Here are 14 crystals of space group R-3m with their density of states near the Fermi level and density. Every value comes from a PBE calculation run in VASP 6.6.1.

```
crystal    DOS within 0.2 eV of the Fermi level (states/eV per atom)  density (g/cm³)
ZnSnSe2                                                        0.125            6.066
Zr3TaC4                                                        0.246            8.316
TiMoC2                                                         0.338            6.811
Au3Pd3Sn2                                                      0.408           13.148
Al2RuB6                                                        0.444            4.714
YZrS2                                                          0.484            5.233
W3Mo                                                           0.496           16.718
Mg2Ni3N                                                        0.506            5.563
RbKCu2O3                                                       0.517            2.796
Pd6GeBi                                                        0.599           11.490
MgCu4O5                                                        0.645            6.194
TiTaO4                                                         0.711            7.990
Ru3W2                                                          1.191           15.000
FeRu                                                           1.211           10.223
```

FeRu has the highest density of states near the Fermi level in the table, at 1.211 states/eV per atom, and ZnSnSe2 the lowest, at 0.125 states/eV per atom. Whatever the density of states near the Fermi level, the density seems to go its own way in this table. Among the 3 crystals that contain ruthenium, the mean density of states near the Fermi level is 0.949 states/eV per atom. The remaining crystals average 0.461 states/eV per atom.